**Maximum atomic spin moment and maximum gap near the Fermi level for point defects in crystals that contain barium**

For each of 15 point defects in crystals that contain barium, the file records the maximum atomic spin moment and maximum gap near the Fermi level as calculated with PBEsol using VASP.

```
crystal	crystal structure	defect	max. spin moment of an atom (μB)	max. gap near the Fermi level (eV)
Ba3TiFe2O9	P-3m1	Ga-doped, cell of 30 atoms	3.9	0.3
BaLa2MnS5	I4/mcm	Lu-doped, cell of 36 atoms	3.9	0.2
Ba6Ni5O15	R32	Co-doped, cell of 26 atoms	1.6	0.3
BaNiO3	P6_3mc	Co-doped, cell of 30 atoms	0.6	0.7
Ba4Ti2PtO10	Cmce	H interstitial, cell of 35 atoms	0.5	0.6
Ba3Ti2SnO9	Cmm2	5.56% N	0.5	1.9
Ba2SrTi3O9	Amm2	11.1% N	0.5	0.9
BaSrTi2O6	I4mm	8.33% N	0.5	0.9
BaTiO3	R3m	4.76% N	0.5	1.1
Ba2TaGaO6	Fm-3m	In-doped, cell of 40 atoms	0.4	2.5
BaCSNCl	P2_1/m	12.5% As	0.4	1.6
BaAl2Se2S2	Cccm	As-doped, cell of 28 atoms	0.3	2.2
Ba4Nb2O9	P6_3/m	Ba vacancy (site 3 of 3), cell of 29 atoms	0.2	4.0
BaSc2Se4O12	P-1	Bi-doped, cell of 38 atoms	0.2	3.8
Ba2ZrO4	I4/mmm	Bi-doped, cell of 35 atoms	0.2	1.7
```

Crystals with a larger maximum atomic spin moment generally have a smaller maximum gap near the Fermi level, although the pattern is not without exceptions. The trend does not hold for In-doped Ba2TaGaO6 and Bi-doped Ba2ZrO4. Although In-doped Ba2TaGaO6 has the larger maximum atomic spin moment of the two (0.4 μB versus 0.2 μB), its maximum gap near the Fermi level of 2.5 eV is larger than that of Bi-doped Ba2ZrO4 (1.7 eV). Ba3Ti2SnO9 with 5.56% N is a further exception: its maximum atomic spin moment of 0.5 μB is larger than the 0.4 μB of BaCSNCl with 12.5% As, yet its maximum gap near the Fermi level of 1.9 eV is larger than that of BaCSNCl with 12.5% As (1.6 eV). The largest maximum gap near the Fermi level in the table belongs to the Ba vacancy in Ba4Nb2O9 (4.0 eV), and the smallest to Lu-doped BaLa2MnS5 (0.2 eV).